### Crystals that contain bismuth: volume per atom, Poisson's ratio and Young's modulus

Using PET-OMat-S+D3(BJ) in UPET, I worked out the volume per atom, Poisson's ratio and Young's modulus for 8 crystals that contain bismuth, and these calculated values make up the table below.

| crystal | volume per atom (Å³) | Poisson's ratio | Young's modulus (GPa) |
|---|---|---|---|
| Lu3NiPt2Bi3 (Imm2) | 22.88 | 0.285 | 132 |
| InBi2SbSe6 (Cm) | 27.10 | 0.284 | 48 |
| Bi2Sb2Te3Se3 (Pm) | 30.23 | 0.275 | 46 |
| Bi2Sb2Te5Se (P2/m) | 31.80 | 0.309 | 45 |
| AlInBi2 (P-4m2) | 35.31 | 0.308 | 44 |
| Bi2Sb2Se3S3 (R3m) | 26.11 | 0.285 | 43 |
| Bi2Sb4Te9 (C2/m) | 32.67 | 0.290 | 42 |
| InBi3S6 (R-3m) | 24.63 | 0.320 | 39 |

For these crystals, the volume per atom and the Young's modulus seem to vary independently of each other. The volume per atom is largest for AlInBi2, at 35.31 Å³, and smallest for Lu3NiPt2Bi3, at 22.88 Å³.